# Crystals that contain molybdenum, calculated mean nearest-neighbour distance, elastic constant C13 and elastic constant C44

The table lists the mean nearest-neighbour distance, elastic constant C13 and elastic constant C44 of 7 crystals that contain molybdenum. All values were calculated with EAM in LAMMPS.

| crystal | structure | mean nearest-neighbour distance (Å) | C13 (GPa) | C44 (GPa) |
|---|---|---|---|---|
| Pt5Mo | P-62m | 2.75 | 175.85 | 32 |
| Ti2TaCo8Mo | P3m1 | 2.51 | 118.25 | 47 |
| ZrTaW2Mo4 | R-3m | 2.75 | 165.90 | 101 |
| Ta2Mo3 | I4/mmm | 2.76 | 170.82 | 101 |
| Ta5CoMo4 | P4/mmm | 2.75 | 163.42 | 92 |
| TaMo2 | I4/mmm | 2.76 | 174.27 | 104 |
| TiTaMo6 | P4/mmm | 2.75 | 162.90 | 106 |

The elastic constant C13 spans from 118.25 GPa for Ti2TaCo8Mo to 175.85 GPa for Pt5Mo. In most cases, where the elastic constant C13 is higher, the mean nearest-neighbour distance is larger. Compare Pt5Mo and Ta2Mo3. Pt5Mo has the higher elastic constant C13, 175.85 GPa against 170.82 GPa. Its mean nearest-neighbour distance, 2.75 Å, is still smaller than the 2.76 Å of Ta2Mo3.